Calculated density and band gap of crystals that contain oxygen

The density and band gap shown here for 16 crystals that contain oxygen are calculated values. VASP was used, with PBE+D3(BJ) as the method.

```
crystal	structure	density (g/cm³)	band gap (eV)
LiHO	P2_1/m	1.878	4.57
SiO2	P3_121	2.627	5.82
BNO2	Pmm2	2.667	0.36
Nb2O5	Pmmn	4.477	2.26
NiO2	P6_3/mmc	4.591	0.91
ZrSiGe2O8	Pmm2	4.965	2.44
NbGaO4	P2/m	5.016	2.44
MnO2	Pnnm	5.143	0.18
Zn5CdO6	Amm2	5.159	0.00
Mg2SnPbO4	I4mm	5.286	1.37
ScInO3	P3m1	5.299	1.17
ZnSn7O8	Pmm2	6.097	0.62
TaNbO4	Cm	7.556	0.00
Cu2BiSbO4	P2_1/m	7.652	0.54
Bi2TeO2	R-3m	8.907	0.00
GaAuO2	P3m1	9.174	0.00
```

When the crystals are compared by density, those with the higher values are mostly found to have a smaller band gap. Mg2SnPbO4 and BNO2 go against this. Although the density of Mg2SnPbO4 (5.286 g/cm³) is higher than that of BNO2 (2.667 g/cm³), a larger band gap is obtained for Mg2SnPbO4: 1.37 eV against 0.36 eV. The density of SiO2, 2.627 g/cm³, is close to that of BNO2, 2.667 g/cm³. The band gap, however, is 5.82 eV for SiO2 and 0.36 eV for BNO2.